**Calculated minimum direct gap and density for crystals that contain nitrogen**

Below you will find 12 crystals that contain nitrogen. Their minimum direct gap and density were calculated with AM05, and VASP was the program used. The mean atomic mass in the table is not a calculated result. It follows directly from the chemical formula.

\begin{tabular}{lrrrr}
\hline
crystal & structure & mean atomic mass (u) & minimum direct gap (eV) & density (g/cm³) \\
\hline
ScAl3N4 & P-43m & 22.7 & 3.639 & 3.3 \\
AlBN2 & P-4m2 & 16.5 & 2.934 & 3.4 \\
ScAlInN3 & P3m1 & 38.1 & 2.177 & 5.9 \\
Y2Al3N5 & R-3m & 32.9 & 1.479 & 5.1 \\
ScInN2 & R-3m & 46.9 & 1.446 & 6.6 \\
Sc3Al2N5 & R-3m & 25.9 & 1.420 & 4.3 \\
Y2In3N5 & R-3m & 59.2 & 1.350 & 7.4 \\
YSc2In2N5 & R-3m & 47.8 & 1.107 & 6.4 \\
B3P2N & Imm2 & 18.1 & 0.884 & 3.2 \\
GaB2PN2 & I-4m2 & 25.1 & 0.829 & 4.4 \\
Ca3SbN & Pm-3m & 51.2 & 0.293 & 3.8 \\
Sc3AlN4 & Pmmm & 27.2 & 0.168 & 4.3 \\
\hline
\end{tabular}

Looking down the column, Y2In3N5 has the highest density in the table (7.4 g/cm³), while B3P2N has the lowest (3.2 g/cm³). As a general pattern, the density tends to be higher where the mean atomic mass is higher. Some crystals may not follow it. Looking closely, Ca3SbN and Y2Al3N5 do not fit the pattern. The mean atomic mass is 51.2 u for Ca3SbN and 32.9 u for Y2Al3N5, while the density is 3.8 g/cm³ for Ca3SbN and 5.1 g/cm³ for Y2Al3N5, so the density of Ca3SbN is lower. The atoms of Ca3SbN are heavier, yet Ca3SbN is the less dense of the two. The reason is that they take up more room: 22.349 Å³ per atom against 10.666 Å³ for Y2Al3N5. Density is mean atomic mass divided by volume per atom, so the extra volume more than makes up for the extra mass. If we average separately, the 4 crystals that contain indium reach a mean density of 6.6 g/cm³, and the rest reach 4.0 g/cm³.